**Point defects in crystals that contain niobium, computed gap between filled and empty levels and maximum atomic spin moment**

Below are 9 point defects in crystals that contain niobium. For each, gap between filled and empty levels and maximum atomic spin moment were calculated with PBE, using SIESTA 5.4.2. These calculations start from structures relaxed with another method, PBEsol.

| crystal | crystal structure | defect | gap between filled and empty levels (eV) | max. spin moment of an atom (μB) |
|---|---|---|---|---|
| LiNbO3 | R3c | Hf-doped, cell of 40 atoms | 0.000 | 0.116 |
| NaLaScNbO6 | C2/m | Ba-doped, cell of 40 atoms | 0.000 | 0.174 |
| LiNbZnO4 | P4_122 | Zn vacancy, cell of 27 atoms | 0.000 | 0.295 |
| LaYNb2O8 | C2 | Y-on-Nb antisite (site 1 of 2), cell of 24 atoms | 0.000 | 0.401 |
| NbSi2BiO8 | I-4m2 | P-doped, cell of 36 atoms | 0.057 | 0.469 |
| K3Ta2NbO9 | P4/mmm | F interstitial, cell of 31 atoms | 1.227 | 0.522 |
| Li2NbAsO6 | R3 | Mo-doped, cell of 40 atoms | 0.289 | 0.596 |
| Li2TaNbO6 | R3 | W-doped, cell of 40 atoms | 0.157 | 0.602 |
| Nb2O5 | – | Nb vacancy (5-fold site), sheet, cell of 27 atoms | 0.047 | 0.710 |

Where the gap between filled and empty levels is larger, the maximum atomic spin moment is mostly larger too. Compare the F interstitial in K3Ta2NbO9 and the Nb vacancy in Nb2O5. For the F interstitial in K3Ta2NbO9, the gap between filled and empty levels is 1.227 eV, for the Nb vacancy in Nb2O5 it is 0.047 eV. So the gap between filled and empty levels of the F interstitial in K3Ta2NbO9 is larger. But the maximum atomic spin moment of the F interstitial in K3Ta2NbO9, 0.522 μB, is smaller than that of the Nb vacancy in Nb2O5, 0.710 μB.